For 13 crystals that contain silicon, the table gives the volume per atom and Debye temperature as calculated in UPET 0.3.1 at the PET-OMat-S level.

| crystal | structure | volume per atom (Å³) | elastic Debye temperature (K) |
|---|---|---|---|
| ZnSiN2 | P3m1 | 10.78 | 657.3 |
| Ir3Ru2Si10 | I4/mmm | 15.54 | 312.9 |
| TiTaSi3Ge | C222 | 14.90 | 518.7 |
| Co2Ni2RuSi10 | R3m | 13.45 | 423.1 |
| Si9Sn | R3m | 21.73 | 504.8 |
| SrGaSi | Pmma | 24.12 | 321.3 |
| Ni2PdRuSi8 | P4/mmm | 14.41 | 332.1 |
| Ti2VSi | P4/mmm | 14.72 | 393.0 |
| Mo6SiGe | Pm-3 | 14.97 | 475.8 |
| Na9Si4 | P6_3/mmc | 24.33 | 278.4 |
| SiGeSn2S8 | C2 | 27.00 | 226.0 |
| Si3Ge8C | Pm | 20.52 | 391.8 |
| BaYSiH | P-6m2 | 25.24 | 242.0 |

The volume per atom ranges from 10.78 Å³ for ZnSiN2 to 27.00 Å³ for SiGeSn2S8. Crystals with a higher Debye temperature mostly have a smaller volume per atom. Si9Sn and Ni2PdRuSi8 run counter to this tendency. The Debye temperature of Si9Sn (504.8 K) exceeds that of Ni2PdRuSi8 (332.1 K), whereas the volume per atom of Si9Sn (21.73 Å³) is larger than that of Ni2PdRuSi8 (14.41 Å³). Also compare TiTaSi3Ge with Co2Ni2RuSi10. Although the Debye temperature of TiTaSi3Ge is higher (518.7 K versus 423.1 K), its volume per atom is larger (14.90 Å³ versus 13.45 Å³).